SIESTA calculations at the PBE level gave the density of states near the Fermi level and mean nearest-neighbour distance of 10 crystals of space group Pmm2 shown in the table. The mean atomic mass given in the table is obtained from the formula, not from the calculations.

| crystal | mean atomic mass (u) | DOS within 0.2 eV of the Fermi level (states/eV per atom) | mean nearest-neighbour distance (Å) |
|---|---|---|---|
| BP2N | 21.69 | 0.203 | 1.851 |
| Ti2Mo2CN3 | 42.71 | 0.568 | 2.120 |
| Cu7Pd | 68.91 | 0.323 | 2.548 |
| InBSbP | 69.59 | 0.465 | 2.241 |
| AlCuAg2 | 76.57 | 0.326 | 2.750 |
| Zr2TeN | 81.01 | 0.584 | 2.540 |
| Mg3Ga2Pt3 | 99.70 | 0.410 | 2.708 |
| CuPd5Sn2 | 104.13 | 0.415 | 2.771 |
| LaPt2SiGe | 125.96 | 0.533 | 2.659 |
| PtIrW2 | 188.75 | 0.505 | 2.756 |

There is a tendency for the mean nearest-neighbour distance to be larger in crystals whose mean atomic mass is higher. One exception is LaPt2SiGe. Its mean atomic mass is higher than that of AlCuAg2 (125.96 u against 76.57 u), but its mean nearest-neighbour distance, 2.659 Å, is smaller than that of AlCuAg2, 2.750 Å. The mean nearest-neighbour distance ranges from 1.851 Å for BP2N to 2.771 Å for CuPd5Sn2.